Each of the 15 crystals that contain sodium in this table has its maximum zone-centre phonon frequency without LO shift and band gap from a PBEsol calculation run in VASP 6.6.1.

```
crystal,structure,"max. phonon at Γ, no LO shift (cm⁻¹)",band gap (eV)
NaLiAu2Se2,P4mm,199.60,0.0
NaAgHgTe2,P-4m2,199.05,0.0
Na2HgSn,F-43m,180.78,0.0
NaP,P4/mmm,285.41,0.0
NaCd,Pmmn,204.83,0.0
Na6BiAs,P-6m2,207.46,0.0
NaSr2AsCl2,P-6m2,208.11,0.1
NaHfCuN2,P-4m2,517.79,0.4
NaSrAs,P-62m,217.34,0.9
Na3LiS4,P-3m1,430.21,1.3
Rb2NaRhF6,Fm-3m,542.75,1.9
NaNbO3,Pnma,899.17,2.0
NaLiTa2O6,Pmm2,890.35,2.2
NaTaO3,Cmcm,940.94,2.4
NaPF6,Fm-3m,803.63,7.2
```

A higher maximum zone-centre phonon frequency without LO shift generally goes with a larger band gap here, although individual crystals may not follow it. NaP and NaSr2AsCl2 do not fit the pattern. The maximum zone-centre phonon frequency without LO shift of NaP, 285.41 cm⁻¹, is higher than that of NaSr2AsCl2, 208.11 cm⁻¹, but its band gap is smaller: 0.0 eV versus 0.1 eV.